This table gives calculated values of the lattice parameter c, band gap, mean nearest-neighbour distance and density for 7 crystals of space group Pm that contain sulfur, with every calculation done in SIESTA at the AM05 level.

```
crystal       c (Å)  band gap (eV)  mean nearest-neighbour distance (Å)  density (g/cm³)
Mg4Te2SeS     7.578           2.20                                 2.60             3.28
ZnCd3S4       7.056           1.45                                 2.44             4.65
Mg3ZnTe2SeS   7.477           1.40                                 2.56             3.71
Mg2Zn2Te2SeS  7.347           1.28                                 2.52             4.18
Zn4Te2SeS     7.151           1.16                                 2.46             5.20
MgZn3Te2SeS   7.228           1.13                                 2.49             4.67
ZnHg3TeSe2S   7.496           0.00                                 2.57             7.21
```

At 2.20 eV, the band gap of Mg4Te2SeS is the largest in the table, whereas ZnHg3TeSe2S has the smallest band gap, with 0.00 eV. In most cases, the crystals with a higher density are the ones whose band gap is smaller, so the two properties tend to change in opposite directions. ZnCd3S4 does not follow this trend, however: its density is higher than that of Mg3ZnTe2SeS (4.65 g/cm³ against 3.71 g/cm³), yet its band gap, 1.45 eV, is larger than the 1.40 eV of Mg3ZnTe2SeS.

Band gaps calculated with AM05 are usually smaller than the measured ones.